# Table of electron affinity, minimum direct gap and ionisation energy, films that contain phosphorus

Calculations with revTPSS in VASP 6.6.1 gave the electron affinity, minimum direct gap and ionisation energy shown here. The set covers 17 films that contain phosphorus. Before these calculations, the geometries were relaxed with PBEsol.

```
crystal           crystal structure                     film  electron affinity (eV)  minimum direct gap (eV)  ionisation energy (eV)
Na4HgP2(11-20)                 R-3m                    5.0 Å                   1.945                     1.20                    2.92
Na3AlP2(001)                   Ibam                    9.0 Å                   2.723                     1.50                    3.96
Zn3SbP5(001)                      –  14 Å, Sb at the surface                   3.101                     1.82                    4.41
In3AsPN(100)                   Imm2                    4.0 Å                   4.231                     0.45                    4.69
In3Sb2P(010)                   Imm2                    6.7 Å                   4.518                     0.74                    4.79
GaIn4As4P(100)                I-4m2                    8.4 Å                   3.915                     1.03                    4.94
Ga2InAsP2(010)                 Imm2                    8.0 Å                   4.110                     1.23                    4.95
AsP(11-20)                      R3m                    9.1 Å                   4.752                     0.23                    4.98
Ga5As4P(11-20)                  R3m                    7.9 Å                   4.049                     1.57                    5.04
Al2InAs2P(100)                I-4m2                   10.1 Å                   4.535                     1.13                    5.17
Ga5As2P3(11-20)                 R3m                    5.9 Å                   4.965                     0.52                    5.22
GaIn2As2P(010)                   Cm                    4.2 Å                   3.540                     1.76                    5.22
In2AsP(11-20)                  P3m1                    8.4 Å                   3.780                     1.48                    5.25
AlBP2(11-20)                    R3m                    7.0 Å                   4.552                     1.11                    5.41
Al2InAsP2(11-20)               P3m1                    8.0 Å                   4.178                     1.47                    5.42
Al2AsP(11-20)                   R3m                    9.9 Å                   4.708                     1.27                    5.55
Cd2PI(11-20)                   P3m1                    4.3 Å                   3.192                     2.79                    5.67
```

A larger minimum direct gap usually goes with a smaller electron affinity in this table. Compare Ga5As4P(11-20) and Na4HgP2(11-20). Ga5As4P(11-20) has the larger minimum direct gap, 1.57 eV against 1.20 eV. Its electron affinity, 4.049 eV, is still larger than the 1.945 eV of Na4HgP2(11-20).

The same break in the trend appears for Al2AsP(11-20) and GaIn4As4P(100). The minimum direct gap of Al2AsP(11-20) (1.27 eV) is larger than that of GaIn4As4P(100) (1.03 eV). Even so, the electron affinity of Al2AsP(11-20) (4.708 eV) is larger than that of GaIn4As4P(100) (3.915 eV). Split the table by whether the crystals contain arsenic. The 11 that do have a mean electron affinity of 4.251 eV. The others have 3.338 eV.